# Table of density of states near the Fermi level, distance to the site's neighbours and change in volume per atom for point defects in crystals that contain tungsten

The table below lists the density of states near the Fermi level, distance to the site's neighbours and change in volume per atom of 15 point defects in crystals that contain tungsten, calculated with r2SCAN in the unnamed code.

\begin{tabular}{lrrrrr}
\hline
crystal & crystal structure & defect & DOS within 0.4 eV of the Fermi level (states/eV per atom) & mean distance to neighbours (Å) & change in volume (\%) \\
\hline
W3Si5Ge & Fmm2 & 20\% In & 0.3 & 2.73 & 7.55 \\
TiAl4W & Amm2 & 25\% Hf & 0.5 & 2.86 & 1.52 \\
WB & I4\_1/amd & 12.5\% Ta & 0.3 & 2.37 & 0.94 \\
TaWMo & I4mm & Zr-doped, cell of 27 atoms & 0.4 & 2.99 & 0.70 \\
Ti3WSi2Ge2 & Pm & As-doped, cell of 32 atoms & 0.5 & 2.85 & 0.64 \\
VWN2 & Pmm2 & Ti-doped, cell of 32 atoms & 0.4 & 2.13 & 0.59 \\
Pt2W & Immm & Ta-doped, cell of 27 atoms & 0.5 & 2.79 & 0.48 \\
TaWC & P3m1 & B-doped, cell of 27 atoms & 0.3 & 2.18 & 0.45 \\
Ti3WSi3Ge & Pm & 8.33\% Al & 0.5 & 2.79 & 0.39 \\
TaWN2 & Pmm2 & C-doped, cell of 24 atoms & 0.3 & 2.22 & 0.34 \\
WMoN2 & P3m1 & 6.25\% O & 0.4 & 2.22 & 0.30 \\
W & Pm-3n & 12.5\% Ti & 0.6 & 2.93 & -0.14 \\
Nb4WMo3 & P4/mmm & Cr-doped, cell of 32 atoms & 0.7 & 2.76 & -0.67 \\
Ta2WMoP4 & Amm2 & O-doped, cell of 24 atoms & 0.4 & 2.46 & -1.71 \\
HfWO5 & Pm & F-doped, cell of 28 atoms & 0.1 & 2.01 & -1.74 \\
\hline
\end{tabular}

- At 2.99 Å, the distance to the site's neighbours of Zr-doped TaWMo is the largest listed here. The smallest value, 2.01 Å, is that of F-doped HfWO5.
- Taken as a whole, the table shows a tendency for the distance to the site's neighbours to be larger in crystals whose density of states near the Fermi level is higher.
- Cr-doped Nb4WMo3 goes against this trend. Its density of states near the Fermi level is higher than that of Zr-doped TaWMo, 0.7 states/eV per atom against 0.4 states/eV per atom. Yet its distance to the site's neighbours is smaller, 2.76 Å against 2.99 Å.
- Likewise, Ti-doped VWN2 has a higher density of states near the Fermi level than W3Si5Ge with 20% In (0.4 states/eV per atom and 0.3 states/eV per atom), and yet the distance to the site's neighbours of Ti-doped VWN2, 2.13 Å, is smaller than that of W3Si5Ge with 20% In, 2.73 Å.
- For the 3 crystals in the table that contain nitrogen, the mean distance to the site's neighbours comes to 2.19 Å. The remaining crystals have a mean of 2.64 Å.